Scope: 9 crystals that contain platinum. Quantities: densities of states near the Fermi level. Method: r2SCAN+rVV10, run in VASP 6.6.1. Structural relaxation was done separately, with r2SCAN, prior to these calculations. Unlike the other columns, the mean atomic mass is fixed by the formula alone.

```
crystal            mean atomic mass (u)  DOS within 0.2 eV of the Fermi level (states/eV per atom)
Al2Ni2Cu3Pt3 (Pm)                    95                                                       0.53
Ti2CoPtSi4 (Pm)                      58                                                       0.54
SrPtGe3 (I4mm)                      100                                                       0.32
NiPtSi2 (Pmc2_1)                     77                                                       0.24
Pt2SiSn (Pmn2_1)                    134                                                       0.27
Pt2WMo5 (P-4m2)                     132                                                       0.89
Pd2Pt4Ge3 (Amm2)                    135                                                       0.22
NiPtSi2 (Pmn2_1)                     77                                                       0.27
VPt (Pmma)                          123                                                       0.96
```

No clear relation between the mean atomic mass and the density of states near the Fermi level is apparent in these data. VPt has the highest density of states near the Fermi level in the table, 0.96 states/eV per atom, and Pd2Pt4Ge3 the lowest, 0.22 states/eV per atom. The 4 crystals that contain silicon have a mean density of states near the Fermi level of 0.33 states/eV per atom. The others average 0.58 states/eV per atom.